The table below lists the change in volume per atom and distance to the site's neighbours of 8 silicon-doped crystals, all calculated at the PBEsol level with VASP 6.6.1.

```
crystal  crystal structure                      defect  change in volume (%)  mean distance to neighbours (Å)
BPO4                   I-4  Si-doped, cell of 48 atoms                 4.372                            1.689
ZnSnO3                 R3c  Si-doped, cell of 40 atoms                -2.994                            1.858
Sc2GaN3              P-3m1  Si-doped, cell of 24 atoms                -2.117                            2.017
K4ZnP2                R-3m  Si-doped, cell of 28 atoms                 1.638                            2.290
Ga3As2P               Pmm2  Si-doped, cell of 24 atoms                -0.624                            2.377
ZrTiCN                 R3m  Si-doped, cell of 28 atoms                 3.906                            2.430
GaSb              wurtzite  Si-doped, cell of 36 atoms                 0.333                            2.632
Al7Te10                R32  Si-doped, cell of 34 atoms                -0.763                            2.660
```

Knowing the change in volume per atom of a crystal in this set would tell one little about its distance to the site's neighbours. The extremes of distance to the site's neighbours are found in Si-doped Al7Te10 (2.660 Å) and Si-doped BPO4 (1.689 Å).